# Sheets that contain iodine: effective electron mass and layer spacing

This table covers 8 sheets that contain iodine. It shows effective electron mass and layer spacing. Each value is a PBE+D3(BJ) result from VASP.

```
crystal       form  electron mass (mₑ)  layer spacing (Å)
CuI       2 layers                0.30             7.1184
BiI3      2 layers                0.35             6.9159
Zn2PI     4 layers                0.17             7.1149
CdI2      4 layers                0.61             6.8476
LiIO4     2 layers                0.83             2.9870
BiSbS2I2  2 layers                0.30            10.1012
BiTeI     2 layers                0.30             6.8706
LiAuI4    2 layers                1.55             6.3834
```

Look at effective electron mass and layer spacing side by side. A larger effective electron mass usually comes with a smaller layer spacing. One exception is BiSbS2I2 compared with Zn2PI. The effective electron mass of BiSbS2I2 is larger (0.30 mₑ against 0.17 mₑ). Its layer spacing, 10.1012 Å, is still larger than the 7.1149 Å of Zn2PI. At the top of the range is BiSbS2I2, with the largest layer spacing: 10.1012 Å. At the bottom is LiIO4, with 2.9870 Å. Split the table in two. The 3 crystals that contain bismuth average 7.9626 Å in layer spacing, the others 6.0903 Å.